**Calculated change in volume per atom and distance to the site's neighbours for point defects in crystals that contain oxygen**

We calculated the change in volume per atom and distance to the site's neighbours of 19 point defects in crystals that contain oxygen. The method was MACE-MPA-0. The program was MACE. The results are collected in the table below.

\begin{tabular}{lrrrr}
\hline
crystal & crystal structure & defect & change in volume (\%) & mean distance to neighbours (Å) \\
\hline
NiAgO2 & R-3m & 14.3\% Ge & 1.12 & 1.9394 \\
Ba2LaCu3O7 & Pmmm & 7.14\% N & 1.40 & 1.8840 \\
MgZnO2 & P3m1 & 25\% Ga & 1.56 & 2.0137 \\
TaGa2SbO8 & Cmmm & Sn-doped, cell of 48 atoms & 1.39 & 2.0803 \\
Li2AlFeO4 & Pmn2\_1 & N-doped, cell of 32 atoms & 0.25 & 1.9476 \\
Mg2Zn3O5 & Cm & 11.1\% Al & -0.52 & 1.8071 \\
Rb2Al2As2O7 & Imm2 & 14.3\% N & 0.97 & 1.8169 \\
SiO2 & rutile & 6.25\% H & 1.24 & 1.8364 \\
MgGa2O4 & Imma & Sn-doped, cell of 56 atoms & 1.57 & 2.0016 \\
BaPbO3 & Imma & 8.33\% N & 1.69 & 2.2214 \\
SrTiO3 & I4/mcm & 4.17\% N & 0.42 & 1.8998 \\
NiCO3 & R-3c & 8.33\% N & 1.99 & 1.3133 \\
SnO2 & P4\_2/mnm & Fe-doped, cell of 24 atoms & -1.86 & 2.0394 \\
Ba2TiSnO6 & Fm-3m & Fe-doped, cell of 40 atoms & 0.60 & 2.0447 \\
BaZrO3 & cubic perovskite & 12.5\% Ta & -1.15 & 2.0390 \\
TiZn2O4 & P4\_122 & Al-doped, cell of 28 atoms & -1.34 & 1.8294 \\
AlBiO3 & R3c & Cd-doped, cell of 40 atoms & -1.72 & 2.4163 \\
MgTiB2O6 & R-3 & Al-doped, cell of 40 atoms & -0.29 & 1.9523 \\
W3MoO12 & P4mm & V-doped, cell of 32 atoms & -0.91 & 1.8604 \\
\hline
\end{tabular}

Next, compare the change in volume per atom with the distance to the site's neighbours. In this table, the two show no clear relation. Which crystal has the largest distance to the site's neighbours? The answer is Cd-doped AlBiO3, with 2.4163 Å. The smallest distance to the site's neighbours is found for NiCO3 with 8.33% N, with 1.3133 Å.